Crystals of space group P2 and their computed formation energy, band gap and mean nearest-neighbour distance

This table covers 8 crystals of space group P2. The columns give formation energy, band gap and mean nearest-neighbour distance, calculated with PBE using VASP 6.6.1. No calculation was needed for the mean atomic mass. The formula gives it.

| crystal | mean atomic mass (u) | formation energy (eV/atom) | band gap (eV) | mean nearest-neighbour distance (Å) |
|---|---|---|---|---|
| LaLuTa2O8 | 66.98 | −3.26 | 4.031 | 1.9996 |
| AlCuMo2O8 | 34.20 | −1.96 | 0.573 | 1.8710 |
| HfTi2VS8 | 48.47 | −1.06 | 0.000 | 2.3210 |
| Al2Ga2AsPN2 | 40.91 | −0.40 | 0.000 | 2.1008 |
| ZrHf2SiO8 | 50.36 | −3.20 | 3.707 | 1.9254 |
| Sn2Sb | 119.73 | 0.05 | 0.000 | 3.0911 |
| HfTiSi2O8 | 34.21 | −2.84 | 2.526 | 1.8273 |
| ZrSiSnO6 | 37.11 | −2.43 | 3.473 | 1.7750 |

For the 5 crystals that contain oxygen, the mean band gap is 2.862 eV. For the rest it is 0.000 eV. As a tendency, a higher formation energy goes with a smaller band gap. The tendency does not hold for ZrSiSnO6 and HfTiSi2O8. ZrSiSnO6 has a higher formation energy (−2.43 eV/atom vs. −2.84 eV/atom). Its band gap is nonetheless larger (3.473 eV vs. 2.526 eV).